Table of minimum optical phonon frequency and bulk modulus for crystals of four elements

All values in the table come from PBE calculations in VASP 6.6.1, and they cover the minimum optical phonon frequency and bulk modulus of 10 crystals of four elements.

```json
[
  {"crystal": "MgHgTeSe", "structure": "Pmm2", "min. optical phonon at Γ (cm⁻¹)": 26.6, "bulk modulus (GPa)": 38.0},
  {"crystal": "Zn2HgTe2Se", "structure": "I-4m2", "min. optical phonon at Γ (cm⁻¹)": 27.1, "bulk modulus (GPa)": 43.6},
  {"crystal": "CdHgSeS", "structure": "Pmm2", "min. optical phonon at Γ (cm⁻¹)": 27.4, "bulk modulus (GPa)": 47.5},
  {"crystal": "Zn2Cd2TeSe3", "structure": "Pmm2", "min. optical phonon at Γ (cm⁻¹)": 37.8, "bulk modulus (GPa)": 47.0},
  {"crystal": "Al2GaIn2Sb5", "structure": "Imm2", "min. optical phonon at Γ (cm⁻¹)": 39.4, "bulk modulus (GPa)": 42.4},
  {"crystal": "AlGaIn2O4", "structure": "P-3m1", "min. optical phonon at Γ (cm⁻¹)": 42.5, "bulk modulus (GPa)": 136.3},
  {"crystal": "AlInSbAs", "structure": "R3m", "min. optical phonon at Γ (cm⁻¹)": 46.0, "bulk modulus (GPa)": 48.4},
  {"crystal": "Ga2BSbP2", "structure": "P3m1", "min. optical phonon at Γ (cm⁻¹)": 49.9, "bulk modulus (GPa)": 69.7},
  {"crystal": "Al2GaAsN2", "structure": "P2_1", "min. optical phonon at Γ (cm⁻¹)": 114.7, "bulk modulus (GPa)": 129.2},
  {"crystal": "LaY2ScO6", "structure": "R3", "min. optical phonon at Γ (cm⁻¹)": 119.6, "bulk modulus (GPa)": 134.1}
]
```

Looking at minimum optical phonon frequency, LaY2ScO6 comes out highest at 119.6 cm⁻¹ and MgHgTeSe lowest at 26.6 cm⁻¹. There is a tendency for a higher bulk modulus to come with a higher minimum optical phonon frequency. CdHgSeS and Al2GaIn2Sb5 go the other way. The bulk modulus is 47.5 GPa for CdHgSeS and 42.4 GPa for Al2GaIn2Sb5, so higher for CdHgSeS, but the minimum optical phonon frequency of CdHgSeS is lower, 27.4 cm⁻¹ against 39.4 cm⁻¹. The same goes for AlGaIn2O4 compared with Ga2BSbP2. Its bulk modulus is higher, 136.3 GPa versus 69.7 GPa, but its minimum optical phonon frequency, at 42.5 cm⁻¹, is lower than the 49.9 cm⁻¹ of Ga2BSbP2. On average, the minimum optical phonon frequency is 29.7 cm⁻¹ for the 4 crystals that contain selenium and 68.7 cm⁻¹ for the others. For AlGaIn2O4 and LaY2ScO6, a similar bulk modulus (136.3 GPa, 134.1 GPa) goes with a clearly different minimum optical phonon frequency (42.5 cm⁻¹, 119.6 cm⁻¹).